The minimum direct gap and electronic permittivity given here for 10 crystals of two elements were obtained by calculation, using r2SCAN as implemented in the unnamed code. The calculations use structures that had first been relaxed with PBE. The mean atomic mass needs no calculation. It is given by the formula of each crystal.

| crystal | minimum direct gap (eV) | electronic relative permittivity | mean atomic mass (u) |
|---|---|---|---|
| TlI (rock salt) | 2.565 | 5.1 | 166 |
| RbAu (CsCl type) | 2.133 | 5.0 | 141 |
| HgSe (P3_221) | 1.477 | 7.7 | 140 |
| AlSb (zinc blende) | 1.844 | 10.4 | 74 |
| SnF2 (P4_12_12) | 4.288 | 3.1 | 52 |
| Ge3N4 (P31c) | 2.441 | 4.9 | 39 |
| Si3N4 (I-43d) | 4.825 | 4.4 | 20 |
| Si3N4 (P31c) | 5.329 | 4.0 | 20 |
| Si3N4 (P6_3/m) | 5.111 | 4.0 | 20 |
| CaH2 (Pnma) | 4.248 | 4.1 | 14 |

Crystals with a higher electronic permittivity mostly have a smaller minimum direct gap, though not in every case. Compare Si3N4 (P31c) with SnF2. Although Si3N4 (P31c) has the higher electronic permittivity (4.0, against 3.1 for SnF2), its minimum direct gap of 5.329 eV is larger than the 4.288 eV of SnF2. The mean minimum direct gap is 5.088 eV for the 3 crystals that contain silicon and 2.714 eV for all the others. The largest minimum direct gap in the table belongs to Si3N4 (P31c), at 5.329 eV. The smallest belongs to HgSe, at 1.477 eV.